**Worked example: band gap and effective electron mass of crystals that contain titanium**

In this exercise we work with 8 crystals that contain titanium, whose band gap and effective electron mass were computed at the SCAN level in VASP. Structural relaxation was not part of these runs: it had been done before with PBEsol.

<table>
<tr><th>crystal</th><th>structure</th><th>band gap (eV)</th><th>electron mass (mₑ)</th></tr>
<tr><td>TiSiO4</td><td>F-43m</td><td>4.614</td><td>3.917</td></tr>
<tr><td>Zr2TiSi3O12</td><td>P2</td><td>4.728</td><td>2.086</td></tr>
<tr><td>TiSi2SnO8</td><td>P-4m2</td><td>4.197</td><td>1.091</td></tr>
<tr><td>TiSi4C5</td><td>P3m1</td><td>1.247</td><td>1.022</td></tr>
<tr><td>Ti2SnPb3O9</td><td>Pmm2</td><td>2.485</td><td>0.598</td></tr>
<tr><td>Mg2ZrTiO6</td><td>P4mm</td><td>3.358</td><td>0.500</td></tr>
<tr><td>Zr2HfTiPb4O12</td><td>Amm2</td><td>2.586</td><td>0.320</td></tr>
<tr><td>HfTiSnPbO6</td><td>F-43m</td><td>2.451</td><td>0.268</td></tr>
</table>

As a rule, though not without exceptions, a larger band gap goes together with a larger effective electron mass in this table. Compare Zr2HfTiPb4O12 with TiSi4C5. With 2.586 eV against 1.247 eV, Zr2HfTiPb4O12 has the larger band gap, and still its effective electron mass is smaller: 0.320 mₑ against 1.022 mₑ.

At the top of the range stands Zr2TiSi3O12, with a band gap of 4.728 eV. At the bottom stands TiSi4C5, with 1.247 eV. Splitting the table helps. For the 3 crystals that contain lead, the mean band gap is 2.507 eV, and for the remaining ones it is 3.629 eV.